Using GPAW 26.7.0, PBE calculations were carried out for 13 crystals of space group P3m1 that contain carbon. The table holds their calculated elastic constant C44, elastic constant C33 and elastic constant C11. The mean atomic mass in the table was not a calculated result but followed from the formula.

```
crystal,C44 (GPa),mean atomic mass (u),C33 (GPa),C11 (GPa)
Ge3C,48.95,57,211,133.7
SiPbC2,72.27,65,347,270.6
SiC2,186.35,17,664,481.6
HfSiC2,14.92,58,360,290.7
Si3SnC4,118.65,31,457,388.7
TiSi3C4,46.36,23,436,402.5
TiSiC2,66.73,25,215,332.9
Ge4SnC,35.48,70,146,96.9
TaSiC2,70.33,58,376,365.5
Si3GeC4,147.13,26,502,457.6
BaZn2TeC,25.91,82,111,64.6
SiC,157.64,20,532,489.6
ZrWC,68.64,96,407,377.6
```

Where the elastic constant C11 was higher, the elastic constant C33 was usually higher too. TiSi3C4 and Si3SnC4 went against this tendency. TiSi3C4 had the higher elastic constant C11 (402.5 GPa against 388.7 GPa), yet its elastic constant C33 (436 GPa) was lower than that of Si3SnC4 (457 GPa).